## Maximum instantaneous d-shell moment, maximum lasting d-shell moment and quasiparticle mass enhancement of crystals that contain tantalum

Below are the maximum instantaneous d-shell moment, maximum lasting d-shell moment and quasiparticle mass enhancement of 10 crystals that contain tantalum. They were calculated with w2dynamics, using PBEsol+DMFT. These calculations started from structures that had already been relaxed with r2SCAN. The DMFT results are for the paramagnetic state at 600 K.

| crystal | structure | max. instantaneous moment of a d shell (μB) | max. lasting moment of a d shell (μB) | mass enhancement |
|---|---|---|---|---|
| TaNb3B4 | Pm-3m | 1.64 | 0.00 | 1.036 |
| TiTaSi2C4 | P3m1 | 1.46 | 0.03 | 1.017 |
| TiTa3C4 | Pm-3m | 1.50 | 0.05 | 1.024 |
| TiTaSi3Ge | C2 | 1.63 | 0.06 | 1.050 |
| TaRu | Cmmm | 1.50 | 0.07 | 1.067 |
| Hf2TiTaN2 | Amm2 | 1.50 | 0.07 | 1.046 |
| Ta4NbC4 | I4/m | 1.68 | 0.13 | 1.037 |
| Ti3Ta3SiGe2 | P-62m | 1.62 | 0.14 | 1.113 |
| TiTaW2 | Heusler | 1.58 | 0.14 | 1.041 |
| Ta2RuCN2 | Pm | 1.58 | 0.19 | 1.128 |

The calculated maximum lasting d-shell moment was largest for Ta2RuCN2 (0.19 μB) and smallest for TaNb3B4 (0.00 μB). As a tendency, the maximum lasting d-shell moment was larger for crystals with a larger quasiparticle mass enhancement. Against this tendency, the maximum lasting d-shell moment of TiTaSi3Ge (0.06 μB) was smaller than that of Ta4NbC4 (0.13 μB), even though its quasiparticle mass enhancement was larger (1.050 against 1.037). The quasiparticle mass enhancement of TaNb3B4 (1.036) was close to that of Ta4NbC4 (1.037). Their maximum lasting d-shell moment, however, was clearly different, at 0.00 μB and 0.13 μB.